### Crystals of space group Pmm2 that contain tin: density and mean nearest-neighbour distance

Below are 8 crystals of space group Pmm2 that contain tin. The density and mean nearest-neighbour distance in the table come from MACE-MPA-0 calculations run in MACE. The calculations do not produce the mean atomic mass. It is taken from the formula.

| crystal | mean atomic mass (u) | density (g/cm³) | mean nearest-neighbour distance (Å) |
|---|---|---|---|
| HfSi2Ge2Sn3O16 | 41.33 | 6.44 | 1.876 |
| Zn2Cd2GeSnO8 | 48.21 | 6.25 | 2.019 |
| InCuSn2O6 | 51.18 | 5.82 | 2.032 |
| Si2Ge3Sn2C | 65.44 | 5.03 | 2.245 |
| Co3Cu3Sn2 | 75.61 | 9.30 | 2.588 |
| HfSnPb2O6 | 80.76 | 9.32 | 2.149 |
| Ge11Sn5 | 87.03 | 5.41 | 2.531 |
| CuAuPdSn | 121.41 | 11.96 | 2.781 |

CuAuPdSn has the largest mean nearest-neighbour distance in the table at 2.781 Å, and HfSi2Ge2Sn3O16 the smallest mean nearest-neighbour distance at 1.876 Å. There is a tendency for the mean nearest-neighbour distance to be larger where the mean atomic mass is higher. HfSnPb2O6 has a higher mean atomic mass than Si2Ge3Sn2C (80.76 u vs. 65.44 u), yet the mean nearest-neighbour distance of HfSnPb2O6 is smaller: 2.149 Å vs. 2.245 Å. Calculations of this kind do not show whether all of these crystals can be made, and some of them exist only on paper.